**The volume per atom and minimum direct gap of crystals of space group P-3m1**

We calculated the volume per atom and minimum direct gap for 8 crystals of space group P-3m1 with PBEsol+U in SIESTA 5.4.2, and the results are listed below. Unlike the other columns, the mean atomic mass is not calculated from the crystal structure but from the formula alone.

```
crystal,volume per atom (Å³),mean atomic mass (u),minimum direct gap (eV)
GaIn2Cu3O6,13.0,48.8,1.19
ScIn2Cu3O6,13.5,46.8,1.22
AlIn2Cu3O6,12.6,45.3,1.36
GaInCu2O4,12.5,47.0,1.40
AlInCu2O4,12.0,41.6,1.73
AlGaCu2O4,10.6,36.0,2.61
ScAlCu2O4,11.4,32.9,2.69
TiTl2F6,15.9,63.4,4.10
```

The volume per atom runs from 10.6 Å³ for AlGaCu2O4 up to 15.9 Å³ for TiTl2F6. There is a tendency here: a higher mean atomic mass usually goes along with a larger volume per atom.

Here is one case that does not fit: the mean atomic mass is 48.8 u for GaIn2Cu3O6 and 46.8 u for ScIn2Cu3O6, while the volume per atom is 13.0 Å³ for GaIn2Cu3O6 and 13.5 Å³ for ScIn2Cu3O6, so GaIn2Cu3O6 has the smaller volume per atom of the two. On average, the volume per atom is 11.7 Å³ for the 4 crystals that contain aluminium and 13.7 Å³ for the remaining ones.